**Calculated formation energy and longitudinal speed of sound for crystals that contain selenium**

We ran PBEsol calculations in Quantum ESPRESSO 7.5 for 7 crystals that contain selenium. The table shows the resulting formation energy and longitudinal speed of sound.

```
crystal,formation energy (eV/atom),longitudinal speed of sound (km/s)
Tl3SbSe3 (R3m),-0.30,2.10
Ca4SeO3 (Pm-3m),-2.43,6.75
GeSe (R3m),-0.25,4.08
Hg2SeS (P-4m2),-0.18,3.09
Zn4Te3Se (Pmm2),-0.45,3.93
MgSe (NiAs type),-1.25,5.14
Cd2HgSeS2 (I-4m2),-0.45,3.62
```

Compare the formation energy and longitudinal speed of sound columns. Mostly, where the formation energy is higher, the longitudinal speed of sound is lower. The trend is not strict. For GeSe the formation energy is −0.25 eV/atom, for Cd2HgSeS2 it is −0.45 eV/atom. So GeSe has the higher formation energy. But the longitudinal speed of sound of GeSe (4.08 km/s) is higher than that of Cd2HgSeS2 (3.62 km/s). Of all crystals in the table, Hg2SeS has the highest formation energy (−0.18 eV/atom). Ca4SeO3 has the lowest formation energy (−2.43 eV/atom).